# Lattice parameter a and maximum zone-centre phonon frequency without LO shift in crystals of space group R3m that contain phosphorus, computed values

Each row is one of 15 crystals of space group R3m that contain phosphorus. The columns give the lattice parameter a and maximum zone-centre phonon frequency without LO shift. These are calculated values (MACE-MPA-0+D3(BJ), MACE).

```
crystal      a (Å)  max. phonon at Γ, no LO shift (cm⁻¹)
GePbP2      3.8030                                386.02
Ga5SbAs2P2  3.9946                                367.65
In5SbAs2P2  4.3209                                317.96
Al6GaP7     3.8508                                462.20
AlInSbP     4.2461                                427.77
In5Sb2AsP2  4.3837                                320.84
In5As3P2    4.2698                                328.33
GePbAsP     3.9457                                361.67
Al5SbAs2P2  3.9798                                456.72
CuSiPS      3.6520                                469.22
BaYbPCl     4.4374                                234.28
BaYbPI      4.4963                                232.03
B2SbP       3.4387                                569.83
InTlP2      4.2078                                320.53
GeSnP2      3.7606                                379.72
```

BaYbPI has the largest lattice parameter a in the table, with 4.4963 Å. B2SbP has the smallest lattice parameter a, with 3.4387 Å. Compare the lattice parameter a and maximum zone-centre phonon frequency without LO shift columns. Mostly, where the lattice parameter a is larger, the maximum zone-centre phonon frequency without LO shift is lower. The trend is not strict. For AlInSbP the lattice parameter a is 4.2461 Å, for GePbAsP it is 3.9457 Å. So AlInSbP has the larger lattice parameter a. But the maximum zone-centre phonon frequency without LO shift of AlInSbP (427.77 cm⁻¹) is higher than that of GePbAsP (361.67 cm⁻¹). Going down a group gives this series: Al5SbAs2P2 3.9798 Å, Ga5SbAs2P2 3.9946 Å, In5SbAs2P2 4.3209 Å. The lattice parameter a grows with every step. Split the table into two groups. The 5 crystals that contain indium have a mean lattice parameter a of 4.2857 Å. The rest have a mean of 3.9359 Å.